## Crystals that contain nitrogen and their elastic constant C11, elastic constant C44 and c-axis product of resistivity and mean free path

We ran PBEsol calculations in the unnamed code on 10 crystals that contain nitrogen, and what you see in the table are the resulting elastic constant C11, elastic constant C44 and c-axis product of resistivity and mean free path.

| crystal | structure | C11 (GPa) | C44 (GPa) | c-axis product of resistivity and mean free path (×10⁻¹⁶ Ω m²) |
|---|---|---|---|---|
| Ti2VCN2 | P3m1 | 571 | 229.17 | 9.7 |
| Ti3C2N | P-3m1 | 552 | 217.75 | 16.8 |
| Zr2NbCN2 | P-3m1 | 498 | 209.83 | 11.8 |
| ScVN2 | R-3m | 517 | 208.21 | 17.2 |
| TaV2CN2 | P3m1 | 592 | 197.96 | 92.2 |
| Zr2RuN3 | P-3m1 | 543 | 190.99 | 10.0 |
| VMo2N3 | R32 | 677 | 190.15 | 5.9 |
| Zr2HfCN2 | I4/mmm | 502 | 155.54 | 12.3 |
| Nb2W2CN | P4mm | 537 | 151.02 | 19.4 |
| TaGaN2 | P3m1 | 309 | 40.11 | 10.7 |

For elastic constant C11 and c-axis product of resistivity and mean free path, there's no clear pattern across the table. Among these crystals, TaV2CN2 has the largest c-axis product of resistivity and mean free path, 92.2 ×10⁻¹⁶ Ω m², while VMo2N3 has the smallest, 5.9 ×10⁻¹⁶ Ω m².